For each of 13 films with (10-11) faces, the work function, surface energy and mean nearest-neighbour distance were calculated using PBE as implemented in VASP 6.6.1, and the results are collected in the following table.

```
crystal          crystal structure    film  work function (eV)  surface energy (J/m²)  mean nearest-neighbour distance (Å)
Sn4P3(10-11)                  R-3m  10.4 Å                4.51                  0.481                                2.665
IrTe2(10-11)             CdI2 type   8.6 Å                4.85                  0.532                                2.616
B6P(10-11)                    R-3m   9.5 Å                5.78                  3.238                                1.756
AgAu4(10-11)                  R-3m   5.0 Å                5.15                  0.808                                2.791
AlCo(10-11)                   R-3m   9.3 Å                4.31                  1.148                                2.429
GeSb2Te4(10-11)               R-3m   7.5 Å                4.86                  0.204                                2.837
PdIr(10-11)                   R-3m   7.1 Å                5.06                  1.915                                2.660
NaIn2(10-11)                P6/mmm   8.3 Å                3.25                  0.327                                3.137
Sb(10-11)                     R-3m  18.0 Å                4.49                  0.324                                2.961
Mg(10-11)                     R-3m  11.0 Å                3.62                  0.598                                3.139
AlCu4(10-11)                  R-3m   9.2 Å                4.23                  1.196                                2.498
Al4Ni(10-11)                  R-3m   9.8 Å                4.03                  1.069                                2.511
LaGa2(10-11)                P6/mmm   5.7 Å                2.60                  0.845                                2.793
```

There is a general tendency for the surface energy to decrease as the mean nearest-neighbour distance increases. Mg(10-11) and GeSb2Te4(10-11) depart from this trend: Mg(10-11) has the larger mean nearest-neighbour distance (3.139 Å against 2.837 Å), yet its surface energy is higher (0.598 J/m² against 0.204 J/m²).

Another such case involves LaGa2(10-11) and IrTe2(10-11). Here LaGa2(10-11) has the larger mean nearest-neighbour distance (2.793 Å versus 2.616 Å), whereas its surface energy (0.845 J/m²) is higher than that of IrTe2(10-11) (0.532 J/m²). Sn4P3(10-11) (2.665 Å) and PdIr(10-11) (2.660 Å) differ little in mean nearest-neighbour distance. Their surface energies, 0.481 J/m² and 1.915 J/m², are however clearly distinct. The mean nearest-neighbour distance ranges from 1.756 Å for B6P(10-11) to 3.139 Å for Mg(10-11).